Here are the mean nearest-neighbour distance, band gap and density I calculated for 16 crystals of space group Pmm2, using r2SCAN+D3(BJ) as implemented in GPAW 26.7.0.

| crystal | mean nearest-neighbour distance (Å) | band gap (eV) | density (g/cm³) |
|---|---|---|---|
| AlB3N4 | 1.4942 | 2.93 | 2.324 |
| AlB3PN3 | 1.5413 | 1.85 | 2.425 |
| InB7P8 | 1.8975 | 0.00 | 2.572 |
| ZnBe2CdTeSe3 | 2.3594 | 1.57 | 5.265 |
| VReMo2S8 | 2.3655 | 0.00 | 5.490 |
| Al5GaAs3P3 | 2.3919 | 1.56 | 3.370 |
| NbW2MoS8 | 2.4112 | 0.00 | 6.192 |
| AlInAsP | 2.4451 | 1.49 | 4.313 |
| AlGaSbP | 2.4583 | 0.63 | 4.281 |
| AlGaSbAs | 2.5168 | 0.52 | 4.773 |
| NbW2MoSe8 | 2.5328 | 0.00 | 7.918 |
| NbMo3Se8 | 2.5354 | 0.00 | 6.766 |
| GaInBiAs | 2.6064 | 0.00 | 6.580 |
| MgHgTeSe | 2.6598 | 0.94 | 5.845 |
| Ca3AsP | 2.8889 | 1.50 | 2.361 |
| Ca3BiP | 2.9274 | 0.27 | 3.447 |

If you separate out the 4 crystals that contain molybdenum, their mean band gap is 0.00 eV, against 1.10 eV for the remaining ones. The density tends to move opposite to the band gap, in the sense that crystals whose band gap is larger mostly have a lower density. An example that does not follow the pattern is MgHgTeSe, whose band gap of 0.94 eV exceeds the 0.00 eV of InB7P8, while the density of MgHgTeSe (5.845 g/cm³) is higher than that of InB7P8 (2.572 g/cm³). ZnBe2CdTeSe3 is likewise out of line when set next to Ca3BiP. It has the larger band gap of the two (1.57 eV, against 0.27 eV for Ca3BiP), while its density of 5.265 g/cm³ is higher than the 3.447 g/cm³ found for Ca3BiP. Keep in mind that these calculations say nothing about whether every one of these crystals can be made, and some are known only on paper.